## Calculated values of effective electron mass and elastic constant C13 for crystals that contain oxygen

We calculated the effective electron mass and elastic constant C13 of 13 crystals that contain oxygen with PBEsol as implemented in VASP 6.6.1, and the values are collected in the table.

| crystal | structure | electron mass (mₑ) | C13 (GPa) |
|---|---|---|---|
| GaNO4 | I-4 | 0.56 | 48.5 |
| NaTaO3 | P4/mbm | 0.41 | 64.6 |
| BaCaC2O6 | R-3m | 0.76 | 43.4 |
| Mg4ZnCdO6 | P-3m1 | 0.36 | 88.9 |
| CdGeO3 | R-3c | 0.18 | 109.7 |
| Zr3HfO8 | P-4m2 | 0.81 | 66.9 |
| La2LuScO6 | P-6m2 | 1.00 | 99.5 |
| CsAu3O2 | P-3m1 | 0.78 | 7.1 |
| TlSbO3 | R-3 | 0.67 | 11.2 |
| Lu2AsPO8 | I-4m2 | 0.56 | 103.8 |
| Ga2CdO4 | I-4 | 0.26 | 71.4 |
| AlAsO4 | I-4 | 0.59 | 16.7 |
| MgNi3O4 | Pm-3m | 1.19 | 156.1 |

With 1.19 mₑ, MgNi3O4 showed the largest effective electron mass of all entries. At the other end, the effective electron mass of CdGeO3 was 0.18 mₑ. No clear relation between the effective electron mass and the elastic constant C13 was found in this table. Grouping the crystals showed that the 3 that contain cadmium had an average effective electron mass of 0.27 mₑ, while the remaining ones had an average of 0.73 mₑ.